Results for point defects in crystals that contain lead: maximum shift of a host atom and defect formation energy

The table lists maximum shift of a host atom and defect formation energy for 10 point defects in crystals that contain lead, calculated with PET-OMat-S+D3(BJ) in UPET.

| crystal | crystal structure | defect | max. shift of a host atom (Å) | defect formation energy (eV) |
|---|---|---|---|---|
| CdPbI4 | R-3m | Cd vacancy, cell of 23 atoms | 0.07 | 3.2 |
| SnPb2I6 | P-3m1 | Cu interstitial, cell of 37 atoms | 0.13 | 1.4 |
| Li2MgPb | P6_3/mmc | Li-on-Pb antisite, cell of 24 atoms | 0.13 | 1.7 |
| PbF4 | I4/mmm | F vacancy (2-fold site), cell of 24 atoms | 0.18 | 0.1 |
| Pb2I3Cl | P3m1 | H interstitial, cell of 37 atoms | 0.18 | 1.5 |
| NbAlPb2O6 | Pmm2 | H interstitial, cell of 31 atoms | 0.22 | 0.8 |
| Si3PbC4 | Pmm2 | C vacancy (next to 2 Si), cell of 31 atoms | 0.23 | 0.3 |
| Au2Pb | cubic Laves | Pb vacancy, cell of 23 atoms | 0.25 | 1.1 |
| SnPb2I4Br2 | P3m1 | Pb vacancy (next to 3 Br and 3 I), cell of 35 atoms | 0.27 | 3.4 |
| Si4PbC5 | R3m | Pb-on-Si antisite (site 4 of 4), cell of 30 atoms | 0.28 | 3.9 |

The Pb-on-Si antisite in Si4PbC5 has the largest maximum shift of a host atom (0.28 Å), the Cd vacancy in CdPbI4 the smallest (0.07 Å). In this set, the maximum shift of a host atom does not follow the defect formation energy in any clear way.

For each defect: neutral charge, atoms added or removed via the pure elements.